**The maximum shift of a host atom, outward shift of the neighbours and defect formation energy of antimony vacancies**

This table covers 14 antimony vacancies. Its columns show the maximum shift of a host atom, outward shift of the neighbours and defect formation energy. Each value is the result of a calculation with PET-OMat-S, done in UPET.

```
crystal	crystal structure	defect	max. shift of a host atom (Å)	mean outward shift of neighbours (Å)	defect formation energy (eV)
GaIn2SbAs2	P3m1	Sb vacancy (next to 3 Ga and 1 In), cell of 35 atoms	3.03	-0.73	1.953
NbFeSb	half-Heusler	Sb vacancy, cell of 23 atoms	0.07	0.02	4.950
FeCo2WSb2	Pmma	Sb vacancy (next to 5 Co, 4 Fe and 2 W), cell of 23 atoms	1.15	-0.41	-0.231
PdSbSe	P2_13	Sb vacancy, cell of 23 atoms	0.08	0.05	1.517
GdSb	rock salt	Sb vacancy, cell of 31 atoms	0.10	0.10	2.724
Sb4Te3S3	–	Sb vacancy (next to 4 S and 2 Te), sheet, cell of 19 atoms	0.60	0.00	1.644
In3SbAs2	P3m1	Sb vacancy, cell of 23 atoms	0.41	-0.22	1.724
SnSb2Te2S2	R-3m	Sb vacancy, cell of 27 atoms	0.45	-0.25	-0.066
AlIn2SbAs2	P3m1	Sb vacancy, cell of 23 atoms	0.58	-0.20	1.381
AlGa3InSb5	R3m	Sb vacancy (next to 4 Ga), cell of 29 atoms	1.00	-0.04	2.412
CaHfAg2Sb4	P4mm	Sb vacancy (next to 2 Ca, 2 Hf and 6 Sb), cell of 31 atoms	0.17	-0.05	0.425
B2SbAs	R3m	Sb vacancy, cell of 27 atoms	0.32	-0.05	4.727
GaIn2Sb3	P3m1	Sb vacancy (next to 1 Ga and 3 In), cell of 23 atoms	0.41	-0.21	1.994
K2NbSbO6	Pmm2	Sb vacancy, cell of 39 atoms	0.15	0.13	10.646
```

Sort the crystals by maximum shift of a host atom, and the outward shift of the neighbours mostly falls as you go. The Sb vacancy in AlGa3InSb5 and the Sb vacancy in In3SbAs2 go against the trend. The maximum shift of a host atom is 1.00 Å for the Sb vacancy in AlGa3InSb5 and 0.41 Å for the Sb vacancy in In3SbAs2. But the outward shift of the neighbours is -0.04 Å for the Sb vacancy in AlGa3InSb5 and -0.22 Å for the Sb vacancy in In3SbAs2, so it is larger for the Sb vacancy in AlGa3InSb5. Group the crystals by whether they contain gallium. The 3 that do have a mean outward shift of the neighbours of -0.33 Å. The others have -0.08 Å. These are neutral defects. The energies count atoms as coming from, or going to, the pure elements.